Lattice parameter a and c-axis product of resistivity and mean free path of crystals of space group R3m

Using PBEsol as implemented in GPAW 26.7.0, the lattice parameter a and c-axis product of resistivity and mean free path of 8 crystals of space group R3m were calculated. The results are shown below.

| crystal | a (Å) | c-axis product of resistivity and mean free path (×10⁻¹⁶ Ω m²) |
|---|---|---|
| TaNbC2 | 3.388 | 10.53 |
| TaSiC2 | 3.193 | 12.50 |
| ZrTaCN | 3.179 | 13.02 |
| MoSiC2 | 3.092 | 38.05 |
| TiTaC | 3.086 | 7.90 |
| TaWC | 3.029 | 9.43 |
| TiWC | 3.000 | 12.49 |
| V2GeC | 2.949 | 14.23 |

At 38.05 ×10⁻¹⁶ Ω m², the c-axis product of resistivity and mean free path of MoSiC2 is the largest listed here. The smallest value, 7.90 ×10⁻¹⁶ Ω m², is that of TiTaC. The lattice parameter a does not follow the c-axis product of resistivity and mean free path in any clear way here. Among the 5 crystals that contain tantalum, the c-axis product of resistivity and mean free path averages 10.68 ×10⁻¹⁶ Ω m², while the others average 21.59 ×10⁻¹⁶ Ω m².